The values of minimum direct gap, electron affinity and ionisation energy in this table are calculated, not measured. They come from PBE+D4 runs in CP2K 2026.2 for 8 films that contain gallium. PBE was used for the preceding structure relaxation.

| crystal | crystal structure | film | minimum direct gap (eV) | electron affinity (eV) | ionisation energy (eV) |
|---|---|---|---|---|---|
| CsRbGa2S4(100) | C2 | 17.7 Å | 2.5 | 2.37 | 4.837 |
| Ga5As2P3(100) | I-4m2 | 4.0 Å | 1.8 | 3.59 | 5.346 |
| GaCuAsCl(010) | Cc | 7.9 Å | 1.3 | 3.62 | 4.804 |
| AlGa2As3(11-20) | P3m1 | 8.1 Å | 1.4 | 3.83 | 4.968 |
| GaBPN(11-20) | R3m | 9.6 Å | 0.9 | 4.15 | 5.076 |
| AlGa4P5(100) | Imm2 | 5.8 Å | 0.8 | 5.07 | 5.618 |
| Ga2O3(100) | C2/m | 12.1 Å | 2.0 | 5.16 | 7.127 |
| AlGaO3(001) | C2/m | 5.6 Å | 2.0 | 5.54 | 7.223 |

AlGaO3(001) has the highest ionisation energy in the table, at 7.223 eV. GaCuAsCl(010) has the lowest, at 4.804 eV. A larger electron affinity usually goes with a higher ionisation energy here. This is a tendency, not a strict rule. AlGa2As3(11-20) and Ga5As2P3(100) do not fit the tendency. The electron affinity is 3.83 eV for AlGa2As3(11-20) and 3.59 eV for Ga5As2P3(100). The ionisation energy is 4.968 eV for AlGa2As3(11-20) and 5.346 eV for Ga5As2P3(100), so the ionisation energy of AlGa2As3(11-20) is lower. The 3 crystals that contain arsenic have a mean ionisation energy of 5.039 eV. The others have a mean of 5.976 eV.